**Mean nearest-neighbour distance and minimum direct gap in single layers that contain chlorine, calculated values**

We tabulate the mean nearest-neighbour distance and minimum direct gap for 18 single layers that contain chlorine. Every entry was calculated. The method is PBE, and the program is Quantum ESPRESSO.

```
crystal	mean nearest-neighbour distance (Å)	minimum direct gap (eV)
Sb2I3Br2Cl	2.8538	2.48
CdCl2	2.6729	3.90
PbCl2	2.9425	3.67
YInTe2Cl2	2.6827	1.87
LiInCl4	2.5403	3.46
Zr2BrN2Cl	2.3793	2.06
MgCl2	2.5258	5.98
SnCl2	2.8930	3.16
CrCl3	2.3589	1.90
LiAlCl4	2.3561	4.66
As2I3Br2Cl	2.6822	2.41
HgCl2	2.5480	2.45
MgZnAsCl	2.5069	1.16
CuCl	2.4081	1.50
SnPbCl4	2.9002	2.93
InCl	2.8552	2.80
InCl3	2.5604	3.79
BiCl3	2.7562	3.38
```

The minimum direct gap ranges from 1.16 eV to 5.98 eV. The low end is MgZnAsCl. The high end is MgCl2. There is no clear trend of the minimum direct gap with the mean nearest-neighbour distance in this table. A similar mean nearest-neighbour distance does not mean a similar minimum direct gap. Zr2BrN2Cl and LiAlCl4 show this. Their mean nearest-neighbour distances are 2.3793 Å and 2.3561 Å, their minimum direct gaps 2.06 eV and 4.66 eV.